Calculated band gap, volume per atom, density and formation energy for crystals of space group C2/m that contain oxygen

The band gap, volume per atom, density and formation energy in the following table were computed in CP2K with PBE, for 19 crystals of space group C2/m that contain oxygen.

| crystal | band gap (eV) | volume per atom (Å³) | density (g/cm³) | formation energy (eV/atom) |
|---|---|---|---|---|
| ZrO2 | 4.376 | 15.213 | 4.5 | -3.3674 |
| Sr2TaGaO6 | 4.149 | 12.663 | 6.8 | -2.8032 |
| Na2CO3 | 3.881 | 11.999 | 2.4 | -1.7283 |
| Y2Ti2O7 | 3.795 | 15.077 | 3.9 | -3.3462 |
| Mg4HfSiO8 | 3.240 | 11.119 | 4.6 | -2.7801 |
| BaZr2O5 | 3.107 | 15.777 | 5.3 | -3.2809 |
| LaAlO3 | 2.303 | 13.982 | 5.1 | -2.8552 |
| MgZnGeO4 | 2.051 | 11.751 | 4.6 | -1.7693 |
| Sr2ZrPbO6 | 1.770 | 14.976 | 6.3 | -2.4928 |
| MgMoPb2O6 | 1.377 | 13.068 | 8.0 | -1.7970 |
| Ta2MnSnO8 | 1.139 | 15.199 | 6.0 | -2.2267 |
| Sr2ZrRuO6 | 0.000 | 13.444 | 5.7 | -2.5529 |
| Co2PdPtO4 | 0.000 | 10.598 | 9.5 | -0.8302 |
| Ir3RuO8 | 0.000 | 10.804 | 10.3 | -0.8855 |
| BaBiO3 | 0.000 | 17.544 | 7.5 | -1.7792 |
| Sr2NbRuO6 | 0.000 | 12.980 | 6.0 | -2.4170 |
| Ir3MoO8 | 0.000 | 11.028 | 10.0 | -1.0670 |
| WSi2GeO8 | 0.000 | 9.647 | 6.3 | -1.9718 |
| TiIr3O8 | 0.000 | 10.853 | 9.6 | -1.3444 |

- On the whole, the band gap tends to be smaller where the density is higher.
- Sr2TaGaO6 and MgZnGeO4 go against this. The density of Sr2TaGaO6 is higher (6.8 g/cm³ against 4.6 g/cm³), but its band gap is larger than that of MgZnGeO4 (4.149 eV against 2.051 eV).
- Taking the 3 crystals that contain iridium on their own, their band gap averages 0.000 eV, against 1.949 eV for the rest.

PBE usually gives volumes slightly larger than measured, and so densities that are slightly too low.